Data on crystals of space group R-3m: elastic constant C13, Debye temperature, heat capacity at 300 K and minimum optical phonon frequency

All elastic constant C13, Debye temperature, heat capacity at 300 K and minimum optical phonon frequency values for the 12 crystals of space group R-3m below were calculated in UPET at the PET-OMAD-S level.

| crystal | C13 (GPa) | elastic Debye temperature (K) | isobaric heat capacity at 300 K (J/(K·mol of atoms)) | min. optical phonon at Γ (cm⁻¹) |
|---|---|---|---|---|
| K4CdAs2 | 7.8 | 163.4 | 25.3 | 35.1 |
| PbSnS2 | 46.3 | 226.1 | 26.0 | 42.5 |
| TlBiSe2 | 30.7 | 164.5 | 25.4 | 44.8 |
| K4CdP2 | 7.8 | 189.8 | 25.0 | 47.4 |
| Bi | 25.8 | 122.2 | 24.9 | 64.2 |
| AgBiS2 | 52.8 | 198.0 | 25.3 | 68.7 |
| LuOF | 87.3 | 462.7 | 21.7 | 98.6 |
| NaScSe2 | 25.5 | 300.8 | 24.3 | 126.9 |
| LiCoSe2 | 27.6 | 307.3 | 24.0 | 154.6 |
| NaRhO2 | 70.8 | 499.4 | 20.1 | 172.6 |
| CdCN2 | 76.6 | 301.6 | 17.9 | 192.1 |
| CaCN2 | 52.3 | 363.9 | 17.3 | 245.0 |

Similar elastic constants C13, 25.8 GPa for Bi and 25.5 GPa for NaScSe2, go here with distinctly different Debye temperatures, 122.2 K and 300.8 K. There is a general tendency for the Debye temperature to be higher in crystals whose elastic constant C13 is higher. The tendency does not hold for every pair. AgBiS2 has the higher elastic constant C13 (52.8 GPa against 27.6 GPa for LiCoSe2), yet its Debye temperature of 198.0 K is lower than that of LiCoSe2, at 307.3 K. TlBiSe2 and NaScSe2 likewise depart from the tendency, since TlBiSe2 has the higher elastic constant C13 (30.7 GPa versus 25.5 GPa) while its Debye temperature of 164.5 K is lower than the 300.8 K found for NaScSe2.